**Crystals with the fluorite structure, lattice parameter a and density**

For 10 crystals with the fluorite structure I calculated the lattice parameter a and density with PBE, running the calculations in VASP. The table lists the results. The mean atomic mass follows from the chemical formula alone, so it is not a computed result.

```
crystal  a (Å)  density (g/cm³)  mean atomic mass (u)
CsBe2    8.202              1.8                  50.3
CaV2     7.027              2.7                  47.3
AlGa2    6.238              4.6                  55.5
TlSi2    6.683              5.8                  86.9
InSb2    7.244              6.3                 119.4
VCd2     6.630              6.3                  91.9
TaSi2    6.059              7.1                  79.0
InPd2    6.207              9.1                 109.2
PtSb2    6.648              9.9                 146.2
CuPt2    5.801             15.4                 151.2
```

Of all the crystals here, CsBe2 has the largest lattice parameter a (8.202 Å) and CuPt2 the smallest lattice parameter a (5.801 Å). Crystals with a higher density mostly have a smaller lattice parameter a.

Against this tendency, the lattice parameter a of InSb2 (7.244 Å) is larger than that of AlGa2 (6.238 Å), although InSb2 has a higher density (6.3 g/cm³ against 4.6 g/cm³). The tendency likewise fails for PtSb2 against TaSi2. The density is higher for PtSb2 (9.9 g/cm³) than for TaSi2 (7.1 g/cm³), while the lattice parameter a is larger for PtSb2 (6.648 Å) than for TaSi2 (6.059 Å).

With PBE, calculated volumes are usually a bit too large, so the densities come out a bit too low.